Calculations with SevenNet-l3i5, run in SevenNet, supply the lattice parameter a, elastic constant C11 and transverse speed of sound of the 19 crystals of the Cu3Au type in the table.

<table>
<tr><th>crystal</th><th>a (Å)</th><th>C11 (GPa)</th><th>transverse speed of sound (km/s)</th></tr>
<tr><td>Al3Co</td><td>3.79</td><td>181.38</td><td>3.274</td></tr>
<tr><td>Mn3Sb</td><td>3.81</td><td>286.32</td><td>3.224</td></tr>
<tr><td>MnNi3</td><td>3.56</td><td>235.27</td><td>2.871</td></tr>
<tr><td>Co3Pt</td><td>3.65</td><td>288.54</td><td>2.808</td></tr>
<tr><td>ZrNi3</td><td>3.75</td><td>260.26</td><td>2.683</td></tr>
<tr><td>Ni3Sn</td><td>3.73</td><td>218.02</td><td>2.501</td></tr>
<tr><td>ZrIr3</td><td>3.99</td><td>381.89</td><td>2.431</td></tr>
<tr><td>Ir3Si</td><td>3.83</td><td>437.58</td><td>2.267</td></tr>
<tr><td>ZrCo3</td><td>3.75</td><td>215.61</td><td>2.248</td></tr>
<tr><td>Cu3Pt</td><td>3.72</td><td>216.56</td><td>2.202</td></tr>
<tr><td>Pd3Ir</td><td>3.93</td><td>262.97</td><td>2.160</td></tr>
<tr><td>TiPt3</td><td>3.95</td><td>316.69</td><td>2.060</td></tr>
<tr><td>Fe3Sb</td><td>3.79</td><td>186.76</td><td>2.055</td></tr>
<tr><td>Pd3Pt</td><td>3.95</td><td>229.71</td><td>2.031</td></tr>
<tr><td>MnZn3</td><td>3.83</td><td>115.07</td><td>1.828</td></tr>
<tr><td>InPt3</td><td>4.05</td><td>246.56</td><td>1.696</td></tr>
<tr><td>ScIn3</td><td>4.54</td><td>76.96</td><td>1.397</td></tr>
<tr><td>CuAu3</td><td>4.05</td><td>159.64</td><td>1.194</td></tr>
<tr><td>CaPb3</td><td>4.98</td><td>41.46</td><td>0.898</td></tr>
</table>

- CaPb3 has the lowest transverse speed of sound of the set and Al3Co the highest, with 0.898 km/s and 3.274 km/s.
- As a rule, the crystals with the higher transverse speed of sound show the smaller lattice parameter a.
- Compare Mn3Sb with Cu3Pt: the transverse speed of sound of Mn3Sb, 3.224 km/s, exceeds that of Cu3Pt, 2.202 km/s, yet the lattice parameter a of Mn3Sb, 3.81 Å, is larger than the 3.72 Å of Cu3Pt.
- The comparison of ZrIr3 with Fe3Sb gives a further counterexample. Here ZrIr3 has the higher transverse speed of sound (2.431 km/s against 2.055 km/s), and its lattice parameter a nonetheless is larger (3.99 Å against 3.79 Å).
- A mean transverse speed of sound of 2.777 km/s characterizes the 3 crystals that contain cobalt, while the remaining crystals average 2.094 km/s.